The table covers 8 single layers. Each row gives the band gap, ionisation energy and electron affinity as calculated with AM05 in Quantum ESPRESSO. Before these calculations, the structures had been relaxed with PBE.

| crystal | band gap (eV) | ionisation energy (eV) | electron affinity (eV) |
|---|---|---|---|
| CaMgCl4 | 5.425 | 8.132 | 2.7 |
| MoSe2 | 1.456 | 5.296 | 3.8 |
| WMoS4 | 1.716 | 5.781 | 4.1 |
| Sb2Te3 | 0.724 | 4.906 | 4.2 |
| MoS2 | 1.665 | 5.898 | 4.2 |
| Bi2Te3 | 1.046 | 5.295 | 4.2 |
| Hf3Se5S | 0.991 | 5.844 | 4.9 |
| SnSe2 | 0.772 | 6.036 | 5.3 |

The electron affinity and the band gap tend to move in opposite directions in this table. The trend breaks for Hf3Se5S and Sb2Te3. Although Hf3Se5S has the larger electron affinity of the two (4.9 eV and 4.2 eV), its band gap is larger, at 0.991 eV against 0.724 eV. The mean electron affinity is 4.7 eV among the 3 crystals that contain selenium and 3.9 eV among the others.